The band gaps of 13 crystals that contain fluorine were calculated with rev-vdW-DF2 in Quantum ESPRESSO, and the results are collected in the following table. Only the mean atomic mass does not stem from the calculations, since the formula already determines it.

| crystal | band gap (eV) | mean atomic mass (u) |
|---|---|---|
| AsF5 (I4/m) | 3.37 | 28.3 |
| SnPbF4 (C222_1) | 3.28 | 67.0 |
| TlF (Pbcm) | 2.92 | 111.7 |
| TlF (P4/nmm) | 2.89 | 111.7 |
| CdF2 (Pnnm) | 2.70 | 50.1 |
| Li2MgCdF6 (P4/mmm) | 2.39 | 26.5 |
| IClF6 (Cm) | 1.26 | 34.5 |
| In2SbF (P-6m2) | 0.00 | 92.6 |
| Pb2AsF (Pmmn) | 0.00 | 127.1 |
| WSbF (P-6m2) | 0.00 | 108.2 |
| CdSiAsF (P3m1) | 0.00 | 58.6 |
| Al2SbF (P-6m2) | 0.00 | 48.7 |
| Ni2As3P2F3 (Cm) | 0.00 | 46.1 |

Sorting the crystals by band gap leaves the mean atomic mass scattered, so within this table the two are not clearly related. Averaging the band gap over the 3 crystals that contain antimony gives 0.00 eV, compared with 1.88 eV for the rest.